# Crystals with the zinc-blende structure: mean nearest-neighbour distance, longitudinal speed of sound and Young's modulus

I calculated the mean nearest-neighbour distance, longitudinal speed of sound and Young's modulus of 14 crystals with the zinc-blende structure with PET-MAD-S 1.6+D3(BJ), running UPET, and set out the values in the table below.

\begin{tabular}{lrrr}
\hline
crystal & mean nearest-neighbour distance (Å) & longitudinal speed of sound (km/s) & Young's modulus (GPa) \\
\hline
HgTe & 2.830 & 2.6 & 23.90 \\
CdTe & 2.820 & 3.1 & 29.38 \\
HgSe & 2.669 & 2.8 & 32.41 \\
AlSb & 2.664 & 4.5 & 67.44 \\
CdSe & 2.641 & 3.5 & 39.87 \\
HgS & 2.556 & 3.1 & 29.58 \\
InP & 2.544 & 4.7 & 77.42 \\
AlAs & 2.448 & 5.7 & 100.90 \\
AlP & 2.360 & 7.8 & 120.93 \\
GaP & 2.347 & 5.9 & 125.27 \\
SnC & 2.180 & 6.1 & 212.65 \\
GeC & 1.972 & 8.1 & 358.74 \\
ZnO & 1.964 & 5.9 & 105.94 \\
SiC & 1.880 & 11.6 & 408.33 \\
\hline
\end{tabular}

The largest mean nearest-neighbour distance in the table belongs to HgTe and the smallest to SiC. By and large, Young's modulus and mean nearest-neighbour distance run against each other in this table. Consider AlSb and HgS. The Young's modulus is 67.44 GPa for AlSb and 29.58 GPa for HgS, so AlSb has the higher Young's modulus. Its mean nearest-neighbour distance, however, is larger: 2.664 Å, as against 2.556 Å. Likewise, GaP has a higher Young's modulus than ZnO, at 125.27 GPa against 105.94 GPa, while its mean nearest-neighbour distance of 2.347 Å is nonetheless larger than the value of 1.964 Å for ZnO. In the series SiC 1.880 Å, GeC 1.972 Å, SnC 2.180 Å, where only one element changes, passing down a group of the periodic table, the mean nearest-neighbour distance rises at each step.